For 17 crystals of space group P-6m2, the density of states near the Fermi level, volume per atom and formation energy were calculated with PBE, using GPAW 26.7.0. The values are collected below.

```
crystal     DOS within 0.2 eV of the Fermi level (states/eV per atom)  volume per atom (Å³)  formation energy (eV/atom)
Ru6GePb                                                         1.357                  15.1                       0.387
TiCo6W                                                          0.973                  11.5                      −0.179
KSnAsCl2                                                        0.875                  33.2                      −0.854
ScV2N2Cl                                                        0.749                  12.5                      −1.033
Zr4AlCdC2                                                       0.584                  17.9                      −0.664
Al6CoAg                                                         0.498                  16.1                      −0.046
ScAl2Sb3                                                        0.467                  24.4                      −0.224
WMoN2                                                           0.443                  10.1                      −0.221
Sc2AlBi3                                                        0.395                  27.8                      −0.297
WMo3N4                                                          0.375                  10.1                      −0.379
Al2NiAgSn2                                                      0.368                  19.9                       0.072
Sc2AlSb3                                                        0.322                  25.3                      −0.517
TiTaC2                                                          0.304                  12.7                      −0.616
Al2CuAg                                                         0.251                  15.4                      −0.084
Sc2AlAs3                                                        0.195                  20.4                      −0.864
Ta2NbP3                                                         0.173                  16.0                      −0.985
Ta2NbN3                                                         0.052                  10.9                      −1.147
```

The densities of states near the Fermi level do not follow the volumes per atom in any clear way in these data.